Calculated volume per atom and density for crystals of space group Amm2

Table lists 8 crystals of space group Amm2 with volume per atom and density, calculated with r2SCAN in the unnamed plane-wave code. The mean atomic mass column comes from the formula, not from the calculations. The results do not establish that all these crystals can be prepared. Several may exist only on paper.

| crystal | mean atomic mass (u) | volume per atom (Å³) | density (g/cm³) |
|---|---|---|---|
| LiY3Mg3Ag2 | 62.5 | 24.2 | 4.28 |
| La2BC3 | 54.1 | 18.0 | 4.99 |
| MgZn | 44.8 | 18.0 | 4.14 |
| Ti3WGe8 | 75.7 | 16.2 | 7.75 |
| ZrHfTiAlN | 71.7 | 16.0 | 7.44 |
| ZrTi2TaSi8 | 49.4 | 14.9 | 5.49 |
| WMoO5 | 51.4 | 13.1 | 6.52 |
| Ta2NbN3 | 82.8 | 10.8 | 12.73 |

- Of all entries, Ta2NbN3 has the highest density and MgZn the lowest (12.73 g/cm³ and 4.14 g/cm³).
- Crystals with a higher mean atomic mass mostly have a higher density as well.
- LiY3Mg3Ag2 vs ZrTi2TaSi8: the mean atomic mass of LiY3Mg3Ag2 is higher (62.5 u vs 49.4 u), its density lower (4.28 g/cm³ vs 5.49 g/cm³). Contrary to the trend.
- LiY3Mg3Ag2 is the less dense of the two even though its atoms are heavier. The reason is space: the volume per atom is 24.2 Å³ for LiY3Mg3Ag2, against 14.9 Å³ for ZrTi2TaSi8.